For 12 point defects in crystals that contain gallium, the change in volume per atom and distance to the site's neighbours were calculated with SevenNet-0+D3(BJ) using SevenNet. The results are collected in the following table.

```
crystal,crystal structure,defect,change in volume (%),mean distance to neighbours (Å)
ScAlGaN3,P3m1,"Hf-doped, cell of 24 atoms",0.271,2.19
AlGaIn2P4,P3m1,"Sn-doped, cell of 32 atoms",1.475,2.56
GaIn3Se2S2,P3m1,25% I,2.489,3.04
GaIn3Se4,P3m1,16.7% Ge,-2.479,2.53
Ga3InSe2S2,P3m1,8.33% Ge,-0.219,2.40
GaInS2,P-3m1,"25% Zn, +0.75% biaxial strain in the (0001) plane",-1.412,2.35
GaAl3As4,P-4m2,"Sn-doped, cell of 32 atoms",1.262,2.62
Ga2TeSe,R3m,"7.69% Cl, −1% biaxial strain in the (0001) plane",0.016,2.60
GaInP2,Cm,"Fe-doped, cell of 32 atoms",-1.951,2.16
Al2GaSb3,I-4m2,"Ge-doped, cell of 30 atoms",-1.294,2.47
Al3Ga2InN6,P3m1,"Pb-doped, cell of 36 atoms",3.249,2.23
GaN,wurtzite,"Si-doped, cell of 36 atoms",4.517,2.30
```

For the crystals considered here, the distance to the site's neighbours and the change in volume per atom vary largely independently of each other. For the rest of the table the mean change in volume per atom is -0.235 %, whereas for the 3 crystals that contain nitrogen it is 2.679 %. The change in volume per atom ranges from -2.479 % for GaIn3Se4 with 16.7% Ge to 4.517 % for Si-doped GaN.